Cadmium-doped crystals: substitution energy and density of states near the Fermi level

Each of the 16 cadmium-doped crystals in the table was calculated with PBE in VASP, and the rows give the resulting substitution energy and density of states near the Fermi level.

```
crystal      crystal structure                                                               defect  substitution energy (eV)  DOS within 0.4 eV of the Fermi level (states/eV per atom)
AlNi                      R-3m                                           Cd-doped, cell of 32 atoms                     1.606                                                        0.5
Al4CuPt                   I422                                           Cd-doped, cell of 24 atoms                     0.775                                                        0.4
InAgAu3                   P3m1                                           Cd-doped, cell of 30 atoms                     0.157                                                        0.4
InCu4Au3Sn4               P4mm                                           Cd-doped, cell of 24 atoms                     0.413                                                        0.3
Hf4AlInC2                P-6m2                                           Cd-doped, cell of 32 atoms                     0.622                                                        0.3
MgAg                    P4/mmm  Cd-doped, +1.5% biaxial strain in the (001) plane, cell of 32 atoms                     0.304                                                        0.3
ScBAs2                      Cm                                           Cd-doped, cell of 36 atoms                     2.786                                                        0.3
ZnAl4Cu                   I422                                           Cd-doped, cell of 24 atoms                     1.431                                                        0.3
ZrAl3                   I4/mmm                                           Cd-doped, cell of 32 atoms                     0.827                                                        0.3
Al3Pd2                   P-3m1                                           Cd-doped, cell of 30 atoms                     1.291                                                        0.3
Ag                    P6_3/mmc                                           Cd-doped, cell of 36 atoms                    −0.275                                                        0.3
AlGa                      Aem2                                           Cd-doped, cell of 32 atoms                     0.508                                                        0.2
GaInSbP                    R3m                                           Cd-doped, cell of 28 atoms                    −0.264                                                        0.2
LiZnSb                    Pmmn  Cd-doped, +0.5% biaxial strain in the (100) plane, cell of 24 atoms                     1.507                                                        0.2
Li2AuP                P6_3/mmc                                           Cd-doped, cell of 32 atoms                     2.083                                                        0.1
Ga2InBP4                  P3m1                                           Cd-doped, cell of 32 atoms                     0.439                                                        0.1
```

The density of states near the Fermi level and the substitution energy show no clear relation in this table.